I ran PBE calculations in VASP 6.6.1 for 10 point defects in crystals that contain silicon, and the table below gives the maximum gap near the Fermi level, distance to the site's neighbours and change in volume per atom that came out of them.

```
crystal     crystal structure                                                                defect  max. gap near the Fermi level (eV)  mean distance to neighbours (Å)  change in volume (%)
SiO2                     C2/c                                            Sn-doped, cell of 24 atoms                               3.757                            1.939                  6.70
Si2GeN4                 I-42d                                             B-doped, cell of 28 atoms                               2.987                            1.623                 -3.93
SiC                  wurtzite                                             P-doped, cell of 36 atoms                               2.313                            1.837                 -0.39
ZnSiN2                    R3m                                                               14.3% B                               1.042                            1.423                 -3.09
Si2C3                   I-4m2                                                               8.33% B                               0.679                            1.933                  2.00
BaAlSiH                  P3m1  Sn-doped, +0.5% biaxial strain in the (0001) plane, cell of 36 atoms                               0.574                            1.935                  0.80
Be2SiGeAs4                I-4                                            Al-doped, cell of 40 atoms                               0.565                            2.455                  0.39
VCoSi            half-Heusler                                                                25% Ti                               0.489                            2.411                  2.06
Si7Ge                     R3m                                             B-doped, cell of 32 atoms                               0.444                            2.105                 -2.84
TiSiC2                   P3m1                                             P-doped, cell of 48 atoms                               0.312                            2.397                  1.52
```

The distance to the site's neighbours and the maximum gap near the Fermi level broadly run against each other here, so that a larger distance to the site's neighbours usually comes with a smaller maximum gap near the Fermi level. Not every pair fits, though. Sn-doped SiO2 has a distance to the site's neighbours of 1.939 Å and ZnSiN2 with 14.3% B one of 1.423 Å, so Sn-doped SiO2 is the one with the larger distance to the site's neighbours, and still its maximum gap near the Fermi level of 3.757 eV is larger than the 1.042 eV of ZnSiN2 with 14.3% B.

No crystal in the table has a distance to the site's neighbours above that of Al-doped Be2SiGeAs4, which is 2.455 Å, or below that of ZnSiN2 with 14.3% B, which is 1.423 Å. A similar distance to the site's neighbours does not guarantee a similar maximum gap near the Fermi level: Sn-doped SiO2 and Si2C3 with 8.33% B have distances to the site's neighbours of 1.939 Å and 1.933 Å but maximum gaps near the Fermi level of 3.757 eV and 0.679 eV.